## Maximum shift of a host atom, defect formation energy and outward shift of the neighbours calculated for germanium vacancies

The maximum shift of a host atom, defect formation energy and outward shift of the neighbours shown here were obtained from PBEsol calculations in the unnamed code for 11 germanium vacancies.

```
crystal     crystal structure                                                      defect  max. shift of a host atom (Å)  defect formation energy (eV)  mean outward shift of neighbours (Å)
Ti2Pt2SiGe                R3m                                Ge vacancy, cell of 23 atoms                          0.061                          4.01                                  0.03
Nb5Ge3B              P6_3/mcm                                Ge vacancy, cell of 35 atoms                          0.068                          3.28                                 −0.03
SiGeSn                   P3m1                 Ge vacancy (next to 4 Sn), cell of 23 atoms                          0.529                          1.32                                 −0.47
Si2GeC                   P3m1                                Ge vacancy, cell of 35 atoms                          0.528                         −1.54                                 −0.40
SiGe3Sn4                   Pm                  Ge vacancy (site 3 of 3), cell of 31 atoms                          0.618                          1.72                                 −0.48
SiGe                       Cm                  Ge vacancy (site 3 of 3), cell of 31 atoms                          0.490                          3.15                                 −0.32
Ge15Sn                   P3m1                 Ge vacancy (site 4 of 15), cell of 47 atoms                          0.480                          2.24                                 −0.43
Ge2SeS                      –  Ge vacancy (next to 2 S and 1 Se), sheet, cell of 35 atoms                          0.298                          0.79                                  0.21
Si3Ge11                    Cm                 Ge vacancy (site 1 of 11), cell of 41 atoms                          0.409                          2.97                                 −0.38
TaGe2                  P6_222                                Ge vacancy, cell of 26 atoms                          0.228                          1.52                                 −0.06
HfFeGe                  P-62m        Ge vacancy (next to 6 Fe and 3 Hf), cell of 26 atoms                          0.597                          2.55                                 −0.14
```

When the crystals were compared, those with a larger outward shift of the neighbours mostly had a smaller maximum shift of a host atom. An exception to this was the Ge vacancy in HfFeGe: its outward shift of the neighbours (−0.14 Å) was larger than that of the Ge vacancy in Ge15Sn (−0.43 Å), but its maximum shift of a host atom (0.597 Å) was larger than that of the Ge vacancy in Ge15Sn (0.480 Å). Of all the crystals in the table, the Ge vacancy in SiGe3Sn4 had the largest maximum shift of a host atom (0.618 Å), and the Ge vacancy in Ti2Pt2SiGe had the smallest maximum shift of a host atom (0.061 Å). Splitting the table into the 3 crystals that contain tin and the rest gave a mean maximum shift of a host atom of 0.542 Å for the first group and 0.335 Å for the second. Each defect was neutral, and its energy was calculated for atoms exchanged with the pure elements.